For 11 crystals of space group R3, the effective electron mass, band gap and formation energy were calculated in VASP with rev-vdW-DF2, and the table collects the results.

| crystal | electron mass (mₑ) | band gap (eV) | formation energy (eV/atom) |
|---|---|---|---|
| MgHf2GeO6 | 1.832 | 3.0 | -2.9842 |
| MgTi2GeO6 | 2.604 | 1.6 | -2.7708 |
| MgSi2GeO6 | 1.176 | 3.0 | -2.4686 |
| TiZn2GeO6 | 1.544 | 2.5 | -2.1283 |
| Hf3Se5S | 0.444 | 0.4 | -1.4112 |
| CdSiCl6 | 0.645 | 3.5 | -1.1731 |
| ZrHfPtSe6 | 0.625 | 0.5 | -0.9582 |
| CrCoBr3Cl3 | 3.498 | 0.9 | -0.9311 |
| NiSnBr6 | 2.300 | 1.0 | -0.7934 |
| ZrPtSnSe6 | 1.221 | 0.4 | -0.6163 |
| NiSnI6 | 0.938 | 0.3 | -0.5607 |

CdSiCl6 had the largest band gap, 3.5 eV, and NiSnI6 the smallest, 0.3 eV. Where the formation energy was higher, the band gap was usually smaller. One exception was CdSiCl6: its formation energy was higher than that of MgTi2GeO6 (-1.1731 eV/atom against -2.7708 eV/atom), yet its band gap was larger (3.5 eV against 1.6 eV).